**Calculated volume per atom and minimum optical phonon frequency of crystals that contain carbon**

The table lists volume per atom and minimum optical phonon frequency for 10 crystals that contain carbon, calculated with PET-MAD-S 1.6 in UPET.

```
crystal     structure  volume per atom (Å³)  min. optical phonon at Γ (cm⁻¹)
W4Si5C3            Cm                 12.05                          -196.37
Hf4TiC5          C2/m                 12.08                           120.87
Ti2SiC           Pmmn                 13.17                          -116.47
YNbC2            R-3m                 13.43                            80.04
Si3GeSnC3          Pm                 15.26                           107.16
Ga2CS            P3m1                 16.02                           107.70
ZrSi5Ge4C2         Pm                 17.08                            64.86
Si3Ge3PbC          Cm                 19.88                            84.67
K2PdC2          P-3m1                 23.77                            66.07
GePb5C2           R3m                 25.86                            12.31
```

- At the top in minimum optical phonon frequency stands Hf4TiC5 with 120.87 cm⁻¹, at the bottom W4Si5C3 with -196.37 cm⁻¹.
- No clear trend links minimum optical phonon frequency to volume per atom in this table.
- The crystals ZrSi5Ge4C2 and K2PdC2 have nearly the same minimum optical phonon frequency, 64.86 cm⁻¹ and 66.07 cm⁻¹, but clearly different volumes per atom, 17.08 Å³ and 23.77 Å³.

The table lists imaginary frequencies as negative numbers. Where one appears, the structure is not stable in this form.